**Volume per atom and density in a set of crystals that contain carbon**

For 18 crystals that contain carbon, the volume per atom and density were calculated with PET-MAD-S 1.6 using UPET, and the results are given below. The mean atomic mass in the table is not a calculated result but follows directly from the formula.

<table>
<tr><th>crystal</th><th>structure</th><th>mean atomic mass (u)</th><th>volume per atom (Å³)</th><th>density (g/cm³)</th></tr>
<tr><td>Si5C3</td><td>Pm</td><td>22</td><td>12.584</td><td>2.911</td></tr>
<tr><td>Ti3WC4</td><td>R-3m</td><td>47</td><td>10.246</td><td>7.606</td></tr>
<tr><td>Ti3C2</td><td>P-3m1</td><td>34</td><td>12.181</td><td>4.570</td></tr>
<tr><td>SiC</td><td>wurtzite</td><td>20</td><td>10.371</td><td>3.210</td></tr>
<tr><td>ZrHf4C4N</td><td>Imm2</td><td>87</td><td>12.461</td><td>11.557</td></tr>
<tr><td>ZrTi2C3</td><td>P-3m1</td><td>37</td><td>11.215</td><td>5.503</td></tr>
<tr><td>HfTiMo2C4</td><td>C2/m</td><td>58</td><td>10.784</td><td>8.976</td></tr>
<tr><td>Si4GeC</td><td>P3m1</td><td>33</td><td>17.133</td><td>3.182</td></tr>
<tr><td>Ge2SnPb5C2</td><td>R3m</td><td>132</td><td>25.947</td><td>8.473</td></tr>
<tr><td>Ru2Mo2As3C</td><td>P3m1</td><td>79</td><td>13.961</td><td>9.379</td></tr>
<tr><td>GePb2C</td><td>Pmn2_1</td><td>125</td><td>24.762</td><td>8.367</td></tr>
<tr><td>ZrSi2Ge2C</td><td>P3m1</td><td>51</td><td>16.690</td><td>5.052</td></tr>
<tr><td>Ti2VCN2</td><td>Imm2</td><td>31</td><td>9.441</td><td>5.473</td></tr>
<tr><td>Ta2Nb2WC5</td><td>R-3m</td><td>79</td><td>11.040</td><td>11.907</td></tr>
<tr><td>Ca2Sc2As2C</td><td>P-6m2</td><td>47</td><td>23.312</td><td>3.377</td></tr>
<tr><td>Nb2CN</td><td>P-3m1</td><td>53</td><td>10.994</td><td>7.998</td></tr>
<tr><td>Ti2VCN2</td><td>P-3m1</td><td>31</td><td>9.440</td><td>5.473</td></tr>
<tr><td>Si9C</td><td>I-4</td><td>26</td><td>17.653</td><td>2.491</td></tr>
</table>

Among these crystals, the density is highest for Ta2Nb2WC5 (11.907 g/cm³) and lowest for Si9C (2.491 g/cm³). The density and the mean atomic mass tend to rise together: a higher density usually goes with a higher mean atomic mass. Ti2VCN2 (Imm2) and Ca2Sc2As2C break the pattern. The density is 5.473 g/cm³ for Ti2VCN2 (Imm2) and 3.377 g/cm³ for Ca2Sc2As2C, yet the mean atomic mass of Ti2VCN2 (Imm2), 31 u, is lower than the 47 u of Ca2Sc2As2C. Density is the mean atomic mass divided by the volume per atom. For Ca2Sc2As2C the volume per atom is 23.312 Å³, against 9.441 Å³ for Ti2VCN2 (Imm2), and this outweighs the heavier atoms of Ca2Sc2As2C, which is therefore the less dense crystal. The tendency also fails for Ta2Nb2WC5 and Ge2SnPb5C2. Although Ta2Nb2WC5 has the higher density, 11.907 g/cm³ against 8.473 g/cm³ for Ge2SnPb5C2, its mean atomic mass of 79 u is lower than that of Ge2SnPb5C2, which is 132 u. Although Ge2SnPb5C2 has heavier atoms than Ta2Nb2WC5, its density is lower. The reason is the volume per atom, which is 25.947 Å³ for Ge2SnPb5C2 and only 11.040 Å³ for Ta2Nb2WC5. On average, the density is 3.369 g/cm³ for the 5 crystals that contain silicon and 7.589 g/cm³ for the rest.